Films with (010) faces: surface energy and mean nearest-neighbour distance

Below you'll find 18 films with (010) faces with their surface energy and mean nearest-neighbour distance. These are calculated values. The method was PET-OMAD-S, run in UPET.

| crystal | crystal structure | film | surface energy (J/m²) | mean nearest-neighbour distance (Å) |
|---|---|---|---|---|
| Hg2SeS(010) | Cm | 4.3 Å | 0.1 | 2.476 |
| Pb2SeS(010) | C2/m | 4.2 Å | 0.3 | 2.746 |
| Pb3TeSe2(010) | C2/c | 19.8 Å | 0.4 | 2.995 |
| SnPb5Se6(010) | C2/m | 19.3 Å | 0.4 | 2.929 |
| SrAl2Ga2(010) | Imm2 | 8.9 Å | 0.7 | 2.730 |
| CaZnCd(010) | Ima2 | 16.0 Å | 0.8 | 2.794 |
| CaLaCu4Ge4(010) | C2/m | 6.3 Å | 1.2 | 2.512 |
| Pd2SiGe(010) | P2_1/m | 3.5 Å | 1.2 | 2.372 |
| ScAlGaN3(010) | C2/c | 4.6 Å | 2.1 | 2.041 |
| TiMo2(010) | Fmmm | 4.6 Å | 2.5 | 2.550 |
| Zr3Ru2WSi3(010) | Amm2 | 17.8 Å | 2.5 | 2.555 |
| Ta2W(010) | Fmmm | 9.2 Å | 2.8 | 2.730 |
| HfTiN2(010) | C2/m | 9.3 Å | 2.8 | 2.079 |
| Zr3MoC4(010) | C2/m | 6.5 Å | 3.0 | 2.099 |
| TiW3(010) | Cmmm | 6.7 Å | 3.1 | 2.686 |
| Ti2NbW3C6(010) | C2/m | 4.6 Å | 3.2 | 2.092 |
| Ta2WCN2(010) | Amm2 | 18.4 Å | 3.3 | 2.032 |
| LiBC5(010) | Amm2 | 3.8 Å | 3.7 | 1.452 |

Crystals with a higher surface energy mostly have a smaller mean nearest-neighbour distance. It is a tendency, not a strict rule. Compare TiW3(010) with ScAlGaN3(010). TiW3(010) has the higher surface energy of the two, 3.1 J/m² against 2.1 J/m². Its mean nearest-neighbour distance is still larger, 2.686 Å against 2.041 Å. The 4 crystals that contain selenium have a mean surface energy of 0.3 J/m². The others average 2.4 J/m². The highest surface energy belongs to LiBC5(010), with 3.7 J/m². The lowest belongs to Hg2SeS(010), with 0.1 J/m².